All 16 crystals of space group P4/mmm in the table were run through VASP 6.6.1 with PBEsol to obtain their formation energy and mean nearest-neighbour distance.

| crystal | formation energy (eV/atom) | mean nearest-neighbour distance (Å) |
|---|---|---|
| Al4CoNiPt2 | −0.790 | 2.576 |
| PtRhMo6 | −0.022 | 2.759 |
| K2LiInCl6 | −1.593 | 2.631 |
| TiRu2W | −0.267 | 2.623 |
| ZrHfPb2O6 | −2.576 | 2.228 |
| HgSnSe2 | −0.290 | 2.897 |
| MgIn2GeO6 | −1.357 | 1.982 |
| TaAl5CuW | −0.152 | 2.663 |
| HfCrCN | −0.801 | 2.162 |
| La2TiNiO6 | −2.899 | 2.063 |
| Ca2MnCuO6 | −1.863 | 2.001 |
| Zr2NiPt | −0.645 | 2.791 |
| BaSnPb2O6 | −1.254 | 2.299 |
| NaPb | −0.141 | 3.330 |
| LiInTl2Cl6 | −1.196 | 2.628 |
| Na2NbSbO6 | −2.097 | 2.127 |

Crystals with a higher formation energy tend to have a larger mean nearest-neighbour distance as well, though not in every case. Not every pair follows the tendency. The formation energy of MgIn2GeO6 is higher than that of ZrHfPb2O6 (−1.357 eV/atom versus −2.576 eV/atom), while its mean nearest-neighbour distance of 1.982 Å is smaller than the 2.228 Å of ZrHfPb2O6.

Among the 6 crystals that contain oxygen, the mean formation energy comes to −2.008 eV/atom, while the others have a mean of −0.590 eV/atom. The highest formation energy in the table belongs to PtRhMo6 (−0.022 eV/atom), the lowest formation energy to La2TiNiO6 (−2.899 eV/atom).